**Computed effective hole mass, density and volume per atom across crystals of space group Immm**

We calculate effective hole mass, density and volume per atom for 7 crystals of space group Immm with PBEsol, using VASP, and list them below.

<table>
<tr><th>crystal</th><th>hole mass (mₑ)</th><th>density (g/cm³)</th><th>volume per atom (Å³)</th></tr>
<tr><td>NaLiCu2S2</td><td>1.1</td><td>2.8</td><td>22.06</td></tr>
<tr><td>Zr3SiO8</td><td>1.7</td><td>5.2</td><td>11.44</td></tr>
<tr><td>HfTi3O8</td><td>2.4</td><td>5.7</td><td>10.85</td></tr>
<tr><td>LuTaO4</td><td>1.0</td><td>9.1</td><td>12.75</td></tr>
<tr><td>ZrTi3O8</td><td>2.3</td><td>4.6</td><td>10.94</td></tr>
<tr><td>Y4InN5</td><td>0.5</td><td>6.4</td><td>13.99</td></tr>
<tr><td>Na2PtS2</td><td>1.1</td><td>5.1</td><td>19.70</td></tr>
</table>

The largest volume per atom belongs to NaLiCu2S2 (22.06 Å³), the smallest to HfTi3O8 (10.85 Å³). A larger volume per atom mostly comes with a smaller effective hole mass. Compare NaLiCu2S2 with Y4InN5: the volume per atom of NaLiCu2S2 is larger at 22.06 Å³ (against 13.99 Å³), but its effective hole mass of 1.1 mₑ is larger than the 0.5 mₑ of Y4InN5.